## Results for crystals that contain tantalum: formation energy, Fermi velocity and mean nearest-neighbour distance

Listed below are 8 crystals that contain tantalum together with their formation energy, Fermi velocity and mean nearest-neighbour distance. These values were obtained from WC calculations in GPAW.

<table>
<tr><th>crystal</th><th>structure</th><th>formation energy (eV/atom)</th><th>mean Fermi velocity (×10⁵ m/s)</th><th>mean nearest-neighbour distance (Å)</th></tr>
<tr><td>TaVW2</td><td>Pmmm</td><td>-0.055</td><td>5.0</td><td>2.72</td></tr>
<tr><td>TaC</td><td>zinc blende</td><td>-0.077</td><td>6.9</td><td>2.08</td></tr>
<tr><td>TaGe</td><td>zinc blende</td><td>1.076</td><td>3.8</td><td>2.51</td></tr>
<tr><td>TaSn</td><td>zinc blende</td><td>1.614</td><td>2.9</td><td>2.70</td></tr>
<tr><td>TaCo2Ru</td><td>P4/mmm</td><td>-0.236</td><td>3.2</td><td>2.61</td></tr>
<tr><td>TaB2</td><td>P6/mmm</td><td>-0.689</td><td>8.7</td><td>2.00</td></tr>
<tr><td>TaNbC2</td><td>P4/mmm</td><td>-0.666</td><td>8.6</td><td>2.22</td></tr>
<tr><td>TaVC2</td><td>P4/mmm</td><td>-0.531</td><td>5.2</td><td>2.16</td></tr>
</table>

The Fermi velocity ranges from 2.9 ×10⁵ m/s for TaSn to 8.7 ×10⁵ m/s for TaB2. A tendency is apparent: where the Fermi velocity is higher, the formation energy is usually lower. This does not hold for TaVW2 and TaCo2Ru. The Fermi velocity is 5.0 ×10⁵ m/s for TaVW2 and 3.2 ×10⁵ m/s for TaCo2Ru, whereas the formation energy is -0.055 eV/atom for TaVW2 and -0.236 eV/atom for TaCo2Ru, so that the formation energy of TaVW2 is higher. Averaged over the 3 crystals that contain carbon, the Fermi velocity is 6.9 ×10⁵ m/s. For the others, the average is 4.7 ×10⁵ m/s.